# Results for gallium vacancies: maximum shift of a host atom and outward shift of the neighbours

The table lists maximum shift of a host atom and outward shift of the neighbours for 10 gallium vacancies, calculated with r2SCAN+rVV10 in the unnamed code.

| crystal | crystal structure | defect | max. shift of a host atom (Å) | mean outward shift of neighbours (Å) |
|---|---|---|---|---|
| GaInS3 | R3c | Ga vacancy, cell of 39 atoms | 0.237 | 0.074 |
| GaIn3Se4 | P3m1 | Ga vacancy, cell of 31 atoms | 1.146 | −0.516 |
| Al4Ga4Sb5As3 | Cm | Ga vacancy (site 2 of 4), cell of 31 atoms | 0.573 | −0.219 |
| Ga8Se5S3 | P3m1 | Ga vacancy (site 1 of 8), cell of 47 atoms | 0.536 | 0.010 |
| Sc3Ga2InN6 | Cm | Ga vacancy (site 2 of 2), cell of 23 atoms | 0.187 | 0.143 |
| Ga2InSbAs2 | Imm2 | Ga vacancy, −1% biaxial strain in the (001) plane, cell of 29 atoms | 0.508 | −0.277 |
| Mn2Ga2S5 | P-3m1 | Ga vacancy, cell of 35 atoms | 0.239 | −0.120 |
| Al4Ga3AsP6 | R3m | Ga vacancy (next to 3 As and 1 P), cell of 55 atoms | 0.184 | −0.138 |
| Lu3GaO6 | R-3 | Ga vacancy (site 2 of 2), cell of 39 atoms | 0.169 | 0.156 |
| Al3Ga5N8 | P3m1 | Ga vacancy (site 5 of 5), cell of 47 atoms | 0.182 | 0.179 |

As a rule, though not without exceptions, a crystal with a larger outward shift of the neighbours has a smaller maximum shift of a host atom. Not every pair follows this. For the Ga vacancy in GaInS3 the outward shift of the neighbours is 0.074 Å, for the Ga vacancy in Al4Ga3AsP6 it is −0.138 Å, yet the maximum shift of a host atom of the Ga vacancy in GaInS3, at 0.237 Å, is larger than the 0.184 Å of the Ga vacancy in Al4Ga3AsP6. The maximum shift of a host atom ranges from 0.169 Å for the Ga vacancy in Lu3GaO6 to 1.146 Å for the Ga vacancy in GaIn3Se4.